Calculated mean nearest-neighbour distance and formation energy of crystals that contain tin

The following table holds calculated values of the mean nearest-neighbour distance and formation energy for 12 crystals that contain tin. The calculations were done with LDA in SIESTA. The mean atomic mass is listed for reference. It follows from the formula and is not a result of the calculations.

| crystal | structure | mean atomic mass (u) | mean nearest-neighbour distance (Å) | formation energy (eV/atom) |
|---|---|---|---|---|
| HfSnO4 | P-4m2 | 60 | 2.0406 | -2.9002 |
| Nb3Ge2SnC2 | P3m1 | 71 | 2.2487 | 0.4625 |
| ZnCu2SnSe2S2 | Fmm2 | 67 | 2.3236 | -0.3900 |
| Ge2Sn3C | P3m1 | 86 | 2.4133 | 0.5118 |
| Hf2TiSnSe4S4 | Cm | 81 | 2.5098 | -1.2099 |
| SnS | Cmcm | 75 | 2.6082 | -0.6229 |
| Cu2PdSn | Heusler | 88 | 2.6360 | -0.1168 |
| GeSn | zinc blende | 96 | 2.6387 | 0.0239 |
| InNiSn2 | P-6m2 | 103 | 2.6409 | -0.0400 |
| MoSnSe4 | P-6m2 | 88 | 2.6452 | -0.2905 |
| GeSnBi4Te8 | C2/m | 146 | 3.0442 | -0.2156 |
| CaSn3Te4 | Pm-3m | 113 | 3.1381 | -0.6540 |

Where the mean atomic mass is higher, the mean nearest-neighbour distance is mostly larger too. Against this tendency, Ge2Sn3C has a higher mean atomic mass than SnS (86 u against 75 u) and still a smaller mean nearest-neighbour distance (2.4133 Å against 2.6082 Å). Of all crystals listed, CaSn3Te4 has the largest mean nearest-neighbour distance, at 3.1381 Å, and HfSnO4 the smallest, at 2.0406 Å.